Calculated Young's modulus and mean nearest-neighbour distance of crystals of three elements

We consider 10 crystals of three elements. Their Young's modulus and mean nearest-neighbour distance, given in the table, are results of LDA calculations carried out in GPAW 26.7.0.

```
crystal                     Young's modulus (GPa)  mean nearest-neighbour distance (Å)
CaTlCl3 (cubic perovskite)                   36.4                                 2.80
Rb2TeCl6 (Fm-3m)                             27.1                                 2.73
SrClF (P4/nmm)                               79.1                                 2.63
HfPtSi (half-Heusler)                       193.0                                 2.60
Ca3BiN (Pm-3m)                              128.2                                 2.59
NbAlCu2 (Heusler)                           122.5                                 2.59
NbAg3S4 (P-43m)                              41.7                                 2.38
TaNbC2 (P4/mmm)                             613.7                                 2.20
SiSn3O8 (R-3)                               326.6                                 1.89
Si3SnO8 (Pmmm)                              405.1                                 1.80
```

A general tendency may be observed here: the higher the Young's modulus, the smaller, as a rule, the mean nearest-neighbour distance. Consider, as a counterexample, HfPtSi and NbAg3S4. The Young's modulus is 193.0 GPa for HfPtSi and 41.7 GPa for NbAg3S4, whereas the mean nearest-neighbour distance is 2.60 Å and 2.38 Å, so the mean nearest-neighbour distance of HfPtSi is larger despite its higher Young's modulus. The mean nearest-neighbour distance ranges from 1.80 Å for Si3SnO8 to 2.80 Å for CaTlCl3.